Crystals that contain niobium: volume per atom and minimum optical phonon frequency

Calculations with r2SCAN in VASP give the volume per atom and minimum optical phonon frequency of the 9 crystals that contain niobium shown in the table.

```
crystal,structure,volume per atom (Å³),min. optical phonon at Γ (cm⁻¹)
TaNb3Sb4,Pmm2,21.22,54.8
TaNb3Bi2As2,Pmm2,20.30,46.5
Nb3W2,Fmmm,17.04,71.5
Nb3Si,Cu3Au type,16.97,210.3
NbAlCoRu,P4mm,13.80,160.9
Ba2TiNbO6,P4/mmm,13.31,102.3
ZrNbCN,P4/mmm,11.70,197.1
HfNbCN,P4/mmm,11.48,171.3
TiNbCN,P4/mmm,10.43,231.1
```

In general, the higher the minimum optical phonon frequency, the smaller the volume per atom, although the trend is not strict. An exception: Nb3Si has a higher minimum optical phonon frequency than Ba2TiNbO6 (210.3 cm⁻¹ and 102.3 cm⁻¹), but the volume per atom of Nb3Si, 16.97 Å³, is larger than that of Ba2TiNbO6, 13.31 Å³. Of the crystals in the table, 3 contain carbon. Their mean minimum optical phonon frequency is 199.8 cm⁻¹, against 107.7 cm⁻¹ for the others.